Bulk modulus and band gap for a set of crystals that contain germanium

For 8 crystals that contain germanium, the bulk modulus and band gap below were calculated with r2SCAN in the unnamed code.

```
crystal    structure  bulk modulus (GPa)  band gap (eV)
TaNbGe          P3m1                 163          0.000
ZrMnIrGe       F-43m                 211          0.790
TiRuGe        P4/nmm                 146          0.000
Si5Ge           P3m1                  93          0.739
Hf3TaSiGe       Aem2                 162          0.000
TiTaGe2       P4/mmm                 141          0.000
SiGe2Sn        P-4m2                  67          0.287
Si7Ge8Sn       F-43m                  79          0.664
```

Across this table, bulk modulus and band gap vary without a clear connection. Those that contain tantalum, 3 in all, average 0.000 eV in band gap. The remaining crystals average 0.496 eV.